### Computed density and volume per atom across crystals of two elements

Collected here are the density and volume per atom of 14 crystals of two elements, as obtained from PBEsol calculations in ABINIT 10.8.3. No calculation is needed for the mean atomic mass, which is given by the formula.

| crystal | structure | mean atomic mass (u) | density (g/cm³) | volume per atom (Å³) |
|---|---|---|---|---|
| IrRu | WC type | 147 | 17.758 | 13.71 |
| PdIr | P4/mmm | 149 | 17.399 | 14.25 |
| Hf2N | CdI2 type | 124 | 13.498 | 15.21 |
| WO2 | rutile | 72 | 10.954 | 10.91 |
| Ni3N | P6_322 | 48 | 8.312 | 9.49 |
| RuSi | P2_13 | 65 | 8.311 | 12.90 |
| AlPd | P2_13 | 67 | 7.767 | 14.26 |
| Al2Au | antifluorite | 84 | 7.712 | 18.01 |
| In2O3 | R-3c | 56 | 7.213 | 12.78 |
| TaAl3 | I4/mmm | 65 | 6.981 | 15.57 |
| Ga6Se7 | P2_1/m | 75 | 5.861 | 21.17 |
| TiGe | zinc blende | 60 | 4.176 | 23.96 |
| Si5Ge3 | P-43m | 45 | 3.554 | 20.93 |
| SiO2 | I4/mmm | 20 | 1.896 | 17.54 |

A tendency can be seen for the volume per atom to be smaller in crystals whose density is higher. Hf2N and In2O3 run against this tendency: the density of Hf2N is higher (13.498 g/cm³ against 7.213 g/cm³), yet its volume per atom is larger (15.21 Å³ against 12.78 Å³).

In the comparison of Hf2N and In2O3, the larger volume per atom belongs to Hf2N, yet so does the higher density. Its atoms are heavier on average (124 u against 56 u), and that accounts for the difference. The volume per atom spans from 9.49 Å³ for Ni3N up to 23.96 Å³ for TiGe.